Crystals that contain arsenic: elastic constant C44, maximum zone-centre phonon frequency without LO shift, volume per atom and Young's modulus

Here you will find 17 crystals that contain arsenic, each with its elastic constant C44, maximum zone-centre phonon frequency without LO shift, volume per atom and Young's modulus as calculated in CP2K 2026.2 at the LDA level.

| crystal | structure | C44 (GPa) | max. phonon at Γ, no LO shift (cm⁻¹) | volume per atom (Å³) | Young's modulus (GPa) |
|---|---|---|---|---|---|
| TiCoAs | half-Heusler | 104.4 | 300.1 | 13.80 | 259.63 |
| AlB2AsP2 | I-4m2 | 106.8 | 707.1 | 14.62 | 227.12 |
| InBAsP | R3m | 45.7 | 727.0 | 18.83 | 123.69 |
| Al7AsP6 | R3m | 42.6 | 485.3 | 20.32 | 122.35 |
| Al4AsP3 | I-42m | 61.9 | 437.6 | 20.55 | 120.56 |
| Al5As2P3 | I-4m2 | 60.1 | 467.7 | 20.90 | 117.85 |
| Al2InAsP2 | I-4m2 | 53.6 | 427.6 | 22.30 | 105.45 |
| MoAsBr | R3m | 26.4 | 311.1 | 19.24 | 99.84 |
| Al3GaSbAs3 | R3m | 34.6 | 378.6 | 23.75 | 99.70 |
| AlInAs2 | P-4m2 | 44.9 | 353.3 | 24.78 | 88.11 |
| AlIn2As3 | P3m1 | 28.1 | 356.4 | 25.77 | 82.32 |
| SbAsSe3 | R3m | 37.1 | 227.0 | 23.57 | 80.32 |
| Al2BiAs | P3m1 | 25.0 | 354.3 | 26.34 | 77.36 |
| GaInSbAs | P3m1 | 23.9 | 246.8 | 27.71 | 76.57 |
| AlAsPN | R3m | 54.3 | 662.4 | 16.05 | 75.74 |
| In6As5P | P3m1 | 24.7 | 316.9 | 27.19 | 73.02 |
| In4SbAsP2 | P-42m | 35.7 | 301.6 | 27.67 | 71.64 |

Looking at the Young's modulus, In4SbAsP2 is at the low end of the table with 71.64 GPa and TiCoAs at the high end with 259.63 GPa. Crystals with a larger volume per atom mostly have a lower Young's modulus. Al2InAsP2 and AlAsPN go against this: Al2InAsP2 has a volume per atom of 22.30 Å³ and AlAsPN one of 16.05 Å³, but the Young's modulus is 105.45 GPa for Al2InAsP2 and 75.74 GPa for AlAsPN, so that of Al2InAsP2 is higher. LDA usually gives volumes slightly smaller than measured, and so densities slightly too high.